Calculated elastic constant C44 and bulk modulus of crystals that contain carbon

The following table contains elastic constant C44 and bulk modulus for 7 crystals that contain carbon. The values were calculated with the unnamed plane-wave code at the PBE level.

```
crystal         C44 (GPa)  bulk modulus (GPa)
ZrHfCN (P3m1)         106               233.0
SiC (P6_3mc)          160               213.2
Ni3HgC (Pm-3m)         46               190.1
GePbC2 (P3m1)          70               116.2
Si3SnC2 (P3m1)         45               103.0
GeSn2C (P-4m2)         48                68.6
Ge2Sn3C (P3m1)         30                55.8
```

The bulk modulus is mostly higher where the elastic constant C44 is higher. An exception is formed by SiC and ZrHfCN: the elastic constant C44 of SiC (160 GPa) is higher than that of ZrHfCN (106 GPa), yet its bulk modulus (213.2 GPa) is lower than that of ZrHfCN (233.0 GPa).